## Band gaps for a set of crystals that contain tellurium

The table below lists the band gaps of 16 crystals that contain tellurium, calculated with PBE0 in PySCF 2.15.1. I should mention that the geometries were relaxed with PBEsol before these calculations were done. The mean atomic mass needs no calculation of this kind, since it follows from the formula of each crystal.

| crystal | band gap (eV) | mean atomic mass (u) |
|---|---|---|
| Zn2TeS (P3m1) | 1.75 | 72.6 |
| Zn2TeSe (R3m) | 1.94 | 84.3 |
| AlCuTe2 (P3m1) | 0.51 | 86.4 |
| Cd4TeSeS2 (P3m1) | 1.31 | 90.0 |
| In3CuP2Te2 (P-4m2) | 1.23 | 90.6 |
| Cd2TeS (P-4m2) | 1.95 | 96.1 |
| Cd2TeS (P3m1) | 1.40 | 96.1 |
| Cd4TeSe3 (P-43m) | 1.91 | 101.8 |
| Cd4TeSe3 (Pmm2) | 1.78 | 101.8 |
| SrTe (rock salt) | 3.18 | 107.6 |
| Cd2TeSe (R3m) | 1.52 | 107.8 |
| InCuTe2 (I-42d) | 1.35 | 108.4 |
| Cd4Te3Se (P-43m) | 1.92 | 113.9 |
| SrSnTe2 (P4/mmm) | 1.14 | 115.4 |
| CdHgSnTe4 (I-4) | 1.47 | 134.6 |
| Hg2TeS (P3m1) | 0.00 | 140.2 |

The smallest band gap belongs to Hg2TeS, at 0.00 eV. The largest belongs to SrTe, at 3.18 eV. Comparing the band gap with the mean atomic mass, there is no clear relation between them for this set of crystals.

The band gap is almost the same for Zn2TeSe and Cd4Te3Se, 1.94 eV and 1.92 eV, while the mean atomic mass differs clearly, 84.3 u against 113.9 u. For the 3 crystals that contain copper, the average band gap is 1.03 eV. For all the others it is 1.64 eV. In the series Zn2TeS 1.75 eV, Cd2TeS (P3m1) 1.40 eV, Hg2TeS 0.00 eV, only one element changes, moving down a group of the periodic table, and the band gap falls at every step.